**Calculated estimated Vickers hardness, Poisson's ratio and transverse speed of sound of crystals that contain gallium**

The following table reports calculated estimated Vickers hardness, Poisson's ratio and transverse speed of sound for 10 crystals that contain gallium. The calculations were made with PET-OMat-S, and UPET was used throughout.

```
crystal             estimated Vickers hardness (GPa)  Poisson's ratio  transverse speed of sound (km/s)
AlGaSbAs (Pm)                                      5            0.250                             2.658
GaIn2As3 (P3m1)                                    4            0.275                             2.282
AlGaPN (Pmm2)                                     10            0.252                             4.165
Al5GaIn2As8 (Imm2)                                 5            0.261                             2.837
Ga4Sb3As (P-43m)                                   5            0.238                             2.385
Al2Ga3Sb3P2 (Cm)                                   5            0.247                             2.779
Al3GaB2N6 (P3m1)                                  15            0.297                             5.159
AlGa5As6 (P3m1)                                    6            0.235                             2.846
AlGa2SbP2 (I-4m2)                                  6            0.256                             3.021
GaAlN2 (Pmn2_1)                                   18            0.231                             5.045
```

The highest estimated Vickers hardness in the table belongs to GaAlN2 (18 GPa). The lowest is that of GaIn2As3 (4 GPa). Crystals with a higher estimated Vickers hardness tend, on the whole, to have a higher transverse speed of sound as well. Compare GaAlN2 and Al3GaB2N6: the estimated Vickers hardness is higher for GaAlN2 (18 GPa against 15 GPa), whereas the transverse speed of sound of GaAlN2 is lower (5.045 km/s against 5.159 km/s). This does not follow the tendency. The mean estimated Vickers hardness is 14 GPa for the 3 crystals that contain nitrogen, as against 5 GPa for the rest of the table. It should be borne in mind that such calculations do not establish whether all these crystals can be made. Some of them are purely hypothetical.